The table below lists the calculated defect formation energy and density of states near the Fermi level of 9 point defects in crystals that contain antimony, obtained with PBE in CP2K.

<table>
<tr><th>crystal</th><th>crystal structure</th><th>defect</th><th>defect formation energy (eV)</th><th>DOS within 0.4 eV of the Fermi level (states/eV per atom)</th></tr>
<tr><td>AlGaSbP</td><td>R3m</td><td>Sb-on-Ga antisite, cell of 28 atoms</td><td>1.5</td><td>0.069</td></tr>
<tr><td>Ga4Sb3P</td><td>P-43m</td><td>Sb vacancy, cell of 31 atoms</td><td>2.4</td><td>0.169</td></tr>
<tr><td>ScSb</td><td>rock salt</td><td>Sb vacancy, cell of 31 atoms</td><td>3.0</td><td>0.320</td></tr>
<tr><td>Ag3Sb</td><td>Pmm2</td><td>Sb vacancy, cell of 31 atoms</td><td>0.1</td><td>0.324</td></tr>
<tr><td>InSb</td><td>Cmcm</td><td>Sb-on-In antisite (site 1 of 2), cell of 24 atoms</td><td>0.3</td><td>0.437</td></tr>
<tr><td>InAu2BiSb2</td><td>R3m</td><td>Au vacancy (8-fold site), cell of 23 atoms</td><td>0.4</td><td>0.445</td></tr>
<tr><td>Nb5Sb4</td><td>I4/m</td><td>H interstitial, cell of 28 atoms</td><td>-0.4</td><td>0.450</td></tr>
<tr><td>In2SbAs</td><td>R-3m</td><td>In vacancy, cell of 27 atoms</td><td>0.6</td><td>0.455</td></tr>
<tr><td>BaPtSb</td><td>P-6m2</td><td>Sb vacancy, cell of 23 atoms</td><td>2.6</td><td>0.568</td></tr>
</table>

Of all entries, the Sb vacancy in ScSb shows the highest defect formation energy, 3.0 eV, and the H interstitial in Nb5Sb4 the lowest, -0.4 eV. Knowing the density of states near the Fermi level of a crystal here tells us little about its defect formation energy. The mean defect formation energy is 0.4 eV among the 3 crystals that contain indium and 1.5 eV among the rest. Defect energies are given for neutral defects, with atoms exchanged with the pure elements.